The table below lists the density of states near the Fermi level, maximum atomic spin moment and surface energy of 9 films that contain gold, as they were calculated with PBEsol in Quantum ESPRESSO.

<table>
<tr><th>crystal</th><th>crystal structure</th><th>film</th><th>DOS within 0.2 eV of the Fermi level (states/eV per atom)</th><th>max. spin moment of an atom (μB)</th><th>surface energy (J/m²)</th></tr>
<tr><td>Mn3AuPd2(010)</td><td>Cmmm</td><td>12.0 Å</td><td>0.638</td><td>4.097</td><td>1.754</td></tr>
<tr><td>BaMnAu2(110)</td><td>P4/mmm</td><td>7.3 Å</td><td>0.651</td><td>4.039</td><td>0.476</td></tr>
<tr><td>MnAu2(110)</td><td>I4/mmm</td><td>11.8 Å</td><td>0.452</td><td>4.008</td><td>1.240</td></tr>
<tr><td>MnAu4(110)</td><td>I4/m</td><td>4.5 Å</td><td>0.312</td><td>3.961</td><td>1.333</td></tr>
<tr><td>Mn2AuIr(110)</td><td>P4/mmm</td><td>5.9 Å</td><td>1.017</td><td>3.851</td><td>2.062</td></tr>
<tr><td>Fe2CoAu(110)</td><td>Pmmm</td><td>8.5 Å</td><td>0.968</td><td>2.763</td><td>1.870</td></tr>
<tr><td>Co3Au(111)</td><td>Cu3Au type</td><td>6.3 Å</td><td>0.872</td><td>1.825</td><td>1.847</td></tr>
<tr><td>NiAu(001)</td><td>C2/m</td><td>4.3 Å</td><td>1.514</td><td>0.586</td><td>1.590</td></tr>
<tr><td>TiAu2(001)</td><td>I4/mmm</td><td>4.2 Å</td><td>1.315</td><td>0.286</td><td>1.736</td></tr>
</table>

The largest maximum atomic spin moment in the table was that of Mn3AuPd2(010), 4.097 μB, and the smallest was that of TiAu2(001), 0.286 μB. In most cases, a crystal with a higher density of states near the Fermi level than another had a smaller maximum atomic spin moment.

This did not hold for Mn3AuPd2(010) and MnAu4(110). The density of states near the Fermi level of Mn3AuPd2(010) was higher (0.638 states/eV per atom against 0.312 states/eV per atom), while its maximum atomic spin moment was larger (4.097 μB against 3.961 μB). A further exception was Mn2AuIr(110). Its density of states near the Fermi level (1.017 states/eV per atom) was higher than that of Co3Au(111) (0.872 states/eV per atom), yet its maximum atomic spin moment (3.851 μB) was larger than the 1.825 μB found for Co3Au(111). The 5 crystals that contain manganese had a mean maximum atomic spin moment of 3.991 μB, the others one of 1.365 μB.